### Minimum optical phonon frequency, formation energy, lattice parameter a and maximum zone-centre phonon frequency without LO shift of crystals of space group I-42d that contain phosphorus

Using PBEsol in the unnamed plane-wave code, we computed the minimum optical phonon frequency, formation energy, lattice parameter a and maximum zone-centre phonon frequency without LO shift of 11 crystals of space group I-42d that contain phosphorus. The table summarizes what came out.

```
crystal  min. optical phonon at Γ (cm⁻¹)  formation energy (eV/atom)  a (Å)  max. phonon at Γ, no LO shift (cm⁻¹)
GePbP2                                46                        0.11   6.78                                   373
SiPbP2                                48                       -0.03   6.71                                   492
GeSnP2                                54                        0.13   6.61                                   349
MgGeP2                                99                       -0.30   5.77                                   380
MgSiP2                               115                       -0.42   5.74                                   480
ZnPbP2                                59                        0.02   5.71                                   334
ZnSnP2                                80                       -0.19   5.62                                   350
CuSnP2                                84                       -0.03   5.47                                   336
GaAlP2                               109                       -0.49   5.46                                   439
ZnGeP2                                93                       -0.21   5.42                                   386
NaPN2                                149                       -0.75   4.97                                  1082
```

The table shows an inverse tendency between lattice parameter a and minimum optical phonon frequency. A larger lattice parameter a mostly comes with a lower minimum optical phonon frequency. A counterexample: MgGeP2 (lattice parameter a 5.77 Å, minimum optical phonon frequency 99 cm⁻¹) and ZnSnP2 (lattice parameter a 5.62 Å, minimum optical phonon frequency 80 cm⁻¹). The lattice parameter a of MgGeP2 is larger, yet its minimum optical phonon frequency is higher.